## Crystals of three elements: density of states near the Fermi level and Fermi velocity

For 6 crystals of three elements I ran PW91 calculations in VASP to get the density of states near the Fermi level and Fermi velocity. The values are in the table. I used structures relaxed beforehand with PBEsol. I took the mean atomic mass from the formula, not from the calculations.

```
crystal           mean atomic mass (u)  DOS within 0.2 eV of the Fermi level (states/eV per atom)  mean Fermi velocity (×10⁵ m/s)
ZrHfN2 (P4/mmm)                     74                                                      0.310                          10.056
TiCuRu2 (P4/mmm)                    78                                                      1.131                           3.351
GaCu2Bi (P-6m2)                    101                                                      0.325                          10.582
TaGe2Sb (R3m)                      112                                                      0.557                           3.792
SiPbSb2 (R3m)                      120                                                      0.413                           6.383
TaPbSe2 (P-6m2)                    137                                                      0.406                           5.205
```

On the whole the density of states near the Fermi level falls as the Fermi velocity rises, with some exceptions. I note GaCu2Bi as an exception. Against ZrHfN2, it has the higher Fermi velocity (10.582 ×10⁵ m/s against 10.056 ×10⁵ m/s), while its density of states near the Fermi level is higher (0.325 states/eV per atom against 0.310 states/eV per atom). The Fermi velocity runs from 3.351 ×10⁵ m/s for TiCuRu2 up to 10.582 ×10⁵ m/s for GaCu2Bi.